**Crystals of space group P6_3/mmc: minimum direct gaps**

Calculations with HSE03 in VASP 6.6.1 gave the minimum direct gaps of 8 crystals of space group P6_3/mmc, which are listed here. Structural relaxation preceded these calculations and was carried out with PBEsol. The mean atomic mass is not a calculated result but follows from the formula.

| crystal | minimum direct gap (eV) | mean atomic mass (u) |
|---|---|---|
| AlAgO2 | 3.956 | 42 |
| K3Mo2IO7 | 3.633 | 42 |
| Na3As | 0.595 | 36 |
| K3Mo2ClO7 | 4.366 | 35 |
| BaS | 3.340 | 85 |
| Na3Sb | 0.907 | 48 |
| Na2S | 2.561 | 26 |
| K3Mo2BrO7 | 4.057 | 39 |

In these data, the minimum direct gap gives no clear indication of the mean atomic mass. At 4.366 eV, the minimum direct gap of K3Mo2ClO7 is the largest in the set. That of Na3As, 0.595 eV, is the smallest.